### Point defects in crystals that contain copper: maximum gap near the Fermi level and defect formation energy

Calculations with PBEsol in VASP 6.6.1 provide the maximum gap near the Fermi level and defect formation energy of the 12 point defects in crystals that contain copper gathered in the table below.

| crystal | crystal structure | defect | max. gap near the Fermi level (eV) | defect formation energy (eV) |
|---|---|---|---|---|
| Ti2AlCuO6 | R3 | Al vacancy, cell of 39 atoms | 1.541 | 6.47 |
| Cs6CuAuO2 | P-6m2 | O vacancy, cell of 29 atoms | 1.359 | 3.47 |
| AlCuSe2 | I-42d | Al interstitial, cell of 33 atoms | 0.373 | 2.82 |
| GaCuO2 | Pna2_1 | O vacancy (site 2 of 2), cell of 31 atoms | 0.420 | 2.77 |
| GaIn3Cu4O8 | P-3m1 | Cu vacancy (site 2 of 2), cell of 47 atoms | 0.374 | 1.19 |
| GaCuTeS | R3m | Cu-on-Ga antisite, cell of 28 atoms | 0.382 | 0.72 |
| AlInCu2O4 | C2/m | H interstitial, −0.5% biaxial strain in the (001) plane, cell of 33 atoms | 0.505 | 0.69 |
| AlGaCu2Se4 | I-4 | Cu vacancy (site 1 of 2), cell of 39 atoms | 0.720 | 0.40 |
| InCu7O4 | C2/m | Cu vacancy (site 4 of 4), cell of 23 atoms | 0.249 | 0.38 |
| CuH | wurtzite | Cu vacancy, cell of 47 atoms | 0.649 | 0.16 |
| Cu2AuI3 | P3m1 | Cu vacancy (site 4 of 4), cell of 35 atoms | 0.594 | −0.37 |
| CuI | zinc blende | F interstitial, cell of 33 atoms | 1.337 | −1.70 |

The largest maximum gap near the Fermi level in the table belongs to the Al vacancy in Ti2AlCuO6 and the smallest to the Cu vacancy in InCu7O4, the two values being 1.541 eV and 0.249 eV. As far as this set of crystals is concerned, the defect formation energy gives no clear indication of the maximum gap near the Fermi level. Averaged over the 3 crystals that contain indium, the maximum gap near the Fermi level comes to 0.376 eV, compared with 0.819 eV for the remainder. Only neutral defects are treated, and each energy is for atoms exchanged with the pure elements.